**Survey of ionisation energy, minimum direct gap and electron affinity across films with (11-20) faces**

This table gives the ionisation energy, minimum direct gap and electron affinity of 14 films with (11-20) faces. The values are results of calculations with HSE06 in VASP 6.6.1. The structures used here come from an earlier relaxation with PBE.

| crystal | crystal structure | film | ionisation energy (eV) | minimum direct gap (eV) | electron affinity (eV) |
|---|---|---|---|---|---|
| MgAl2N2(11-20) | R-3m | 9.1 Å | 4.389 | 1.7 | 2.90 |
| SiGe3(11-20) | P3m1 | 10.0 Å, H-capped | 4.948 | 2.0 | 3.19 |
| Ge(11-20) | P6_3/mmc | 8.1 Å, H-capped | 5.061 | 2.3 | 3.07 |
| SiGe5(11-20) | P3m1 | 6.1 Å, H-capped | 5.101 | 2.2 | 3.13 |
| Si2GeSn(11-20) | P3m1 | 8.2 Å, H-capped | 5.135 | 2.4 | 3.10 |
| Pb2TeSe(11-20) | R-3m | 9.0 Å | 5.175 | 1.6 | 3.60 |
| Si3GeSn2(11-20) | P3m1 | 4.2 Å, H-capped | 5.483 | 2.7 | 2.80 |
| AlN(11-20) | P6_3/mmc | 8.3 Å | 5.487 | 3.1 | 2.41 |
| Al2PN(11-20) | R3m | 8.7 Å | 5.500 | 1.8 | 3.97 |
| GaIn2As3(11-20) | P3m1 | 4.3 Å | 5.574 | 2.3 | 3.42 |
| Li2ICl(11-20) | R-3m | 6.0 Å | 6.473 | 4.5 | 2.01 |
| Zn2SeS(11-20) | R3m | 7.9 Å | 6.569 | 3.2 | 3.38 |
| MgZnO2(11-20) | P3m1 | 8.2 Å | 6.891 | 3.7 | 3.19 |
| KCaCO3F(11-20) | P-6m2 | 12.9 Å | 7.017 | 5.5 | 1.51 |

The ionisation energy and the minimum direct gap tend to rise together. Where the ionisation energy is higher, the minimum direct gap is mostly larger too. Al2PN(11-20) is an exception. Its ionisation energy is higher than that of Si2GeSn(11-20) (5.500 eV against 5.135 eV). Yet its minimum direct gap, 1.8 eV, is smaller than that of Si2GeSn(11-20), 2.4 eV. Pb2TeSe(11-20) and SiGe3(11-20) also run against the tendency. With 5.175 eV, the ionisation energy of Pb2TeSe(11-20) is higher than the 4.948 eV of SiGe3(11-20). The minimum direct gap of Pb2TeSe(11-20), at 1.6 eV, is smaller than that of SiGe3(11-20), at 2.0 eV. The minimum direct gap reaches its maximum for KCaCO3F(11-20) and its minimum for Pb2TeSe(11-20). The two values are 5.5 eV and 1.6 eV.